### Hydrogen interstitials in crystals that contain nitrogen: maximum shift of a host atom and defect formation energy

Listed below are maximum shift of a host atom and defect formation energy of 15 hydrogen interstitials in crystals that contain nitrogen. Every value was calculated with PET-OMat-S using UPET 0.3.1.

```json
[
  {"crystal": "ScAl2N3", "crystal structure": "P-3m1", "defect": "H interstitial, cell of 37 atoms", "max. shift of a host atom (Å)": 0.13, "defect formation energy (eV)": 1.453},
  {"crystal": "AlInSbN", "crystal structure": "P3m1", "defect": "H interstitial, cell of 37 atoms", "max. shift of a host atom (Å)": 0.55, "defect formation energy (eV)": -0.235},
  {"crystal": "HfSi4GeN8", "crystal structure": "I-4", "defect": "H interstitial, cell of 29 atoms", "max. shift of a host atom (Å)": 0.17, "defect formation energy (eV)": 0.622},
  {"crystal": "TaN", "crystal structure": "WC type", "defect": "H interstitial, cell of 37 atoms", "max. shift of a host atom (Å)": 0.06, "defect formation energy (eV)": 1.037},
  {"crystal": "Ti5SiN8", "crystal structure": "I-4", "defect": "H interstitial, cell of 29 atoms", "max. shift of a host atom (Å)": 0.12, "defect formation energy (eV)": -0.166},
  {"crystal": "Hf5CN4", "crystal structure": "R-3m", "defect": "H interstitial, cell of 31 atoms", "max. shift of a host atom (Å)": 0.14, "defect formation energy (eV)": 1.335},
  {"crystal": "ZrTiN2", "crystal structure": "R-3m", "defect": "H interstitial, cell of 33 atoms", "max. shift of a host atom (Å)": 0.12, "defect formation energy (eV)": 1.611},
  {"crystal": "MoN", "crystal structure": "P6_3/mmc", "defect": "H interstitial, cell of 33 atoms", "max. shift of a host atom (Å)": 0.10, "defect formation energy (eV)": 1.814},
  {"crystal": "WN", "crystal structure": "wurtzite", "defect": "H interstitial, cell of 37 atoms", "max. shift of a host atom (Å)": 0.04, "defect formation energy (eV)": 0.115},
  {"crystal": "YSc2Al2N5", "crystal structure": "C2/m", "defect": "H interstitial, cell of 31 atoms", "max. shift of a host atom (Å)": 0.16, "defect formation energy (eV)": 2.305},
  {"crystal": "Hf2Ti4C3N3", "crystal structure": "Cm", "defect": "H interstitial, cell of 25 atoms", "max. shift of a host atom (Å)": 0.09, "defect formation energy (eV)": 1.265},
  {"crystal": "Ge3N4", "crystal structure": "I-43d", "defect": "H interstitial, cell of 29 atoms", "max. shift of a host atom (Å)": 0.11, "defect formation energy (eV)": 0.203},
  {"crystal": "Al2Ga3InN6", "crystal structure": "P3m1", "defect": "H interstitial, cell of 37 atoms", "max. shift of a host atom (Å)": 0.22, "defect formation energy (eV)": 0.998},
  {"crystal": "ScN", "crystal structure": "I4/mmm", "defect": "H interstitial, +1.6% biaxial strain in the (001) plane, cell of 33 atoms", "max. shift of a host atom (Å)": 0.13, "defect formation energy (eV)": 0.816},
  {"crystal": "TiN", "crystal structure": "rock salt", "defect": "H interstitial, cell of 33 atoms", "max. shift of a host atom (Å)": 0.18, "defect formation energy (eV)": 2.209}
]
```

The H interstitial in AlInSbN shows the largest maximum shift of a host atom here (0.55 Å), the H interstitial in WN the smallest (0.04 Å). Here, knowing the defect formation energy of a crystal says little about its maximum shift of a host atom.